# Crystals of space group Pmm2, calculated density of states near the Fermi level, density and volume per atom

Calculations with PBE in SIESTA 5.4.2 were performed for 18 crystals of space group Pmm2, and the resulting density of states near the Fermi level, density and volume per atom are collected in the table below. The mean atomic mass is included for reference. It is obtained from the formula, not from the calculations.

| crystal | DOS within 0.2 eV of the Fermi level (states/eV per atom) | mean atomic mass (u) | density (g/cm³) | volume per atom (Å³) |
|---|---|---|---|---|
| LuZrHf2 | 0.8 | 155.79 | 10.863 | 23.82 |
| NiIrW2 | 0.7 | 154.65 | 17.808 | 14.42 |
| In3Au3Sb2 | 0.4 | 147.36 | 9.306 | 26.29 |
| Zr3Hf4Sn | 0.9 | 138.29 | 10.092 | 22.75 |
| IrRu3 | 0.9 | 123.86 | 14.743 | 13.95 |
| Ag5AuSn2 | 0.3 | 121.72 | 10.448 | 19.35 |
| CuAuPdSn | 0.4 | 121.41 | 11.833 | 17.04 |
| Fe2Ni3Pt3 | 0.7 | 109.13 | 13.738 | 13.19 |
| In3Cu2Ag2Sn | 0.3 | 100.75 | 8.167 | 20.48 |
| CuAg2Sn | 0.3 | 99.50 | 9.272 | 17.82 |
| NiCu5AgPt | 0.5 | 84.92 | 10.818 | 13.04 |
| MnCoNiPd | 0.7 | 69.75 | 9.037 | 12.82 |
| Ti2Ta2CN3 | 0.4 | 63.96 | 10.197 | 10.42 |
| CrMoN2 | 0.6 | 43.99 | 7.927 | 9.22 |
| ScTiSb2O6 | 0.3 | 43.23 | 5.086 | 14.12 |
| LiNbSO | 0.3 | 36.98 | 3.957 | 15.52 |
| ZrHClO | 0.5 | 35.92 | 4.238 | 14.07 |
| VCrN2 | 0.5 | 32.74 | 6.500 | 8.36 |

A larger volume per atom tends to go with a higher mean atomic mass in this table. This does not hold for In3Cu2Ag2Sn and NiIrW2. The volume per atom of In3Cu2Ag2Sn is larger (20.48 Å³ against 14.42 Å³), but its mean atomic mass is lower (100.75 u against 154.65 u). The tendency is also not followed by CuAg2Sn and IrRu3. For CuAg2Sn, the volume per atom (17.82 Å³) is larger than for IrRu3 (13.95 Å³), but the mean atomic mass (99.50 u) is lower than for IrRu3 (123.86 u). IrRu3 (volume per atom 13.95 Å³, mean atomic mass 123.86 u) and ZrHClO (volume per atom 14.07 Å³, mean atomic mass 35.92 u) agree closely in the first property but not in the second. In this set, the volume per atom is largest for In3Au3Sb2 and smallest for VCrN2, with values of 26.29 Å³ and 8.36 Å³.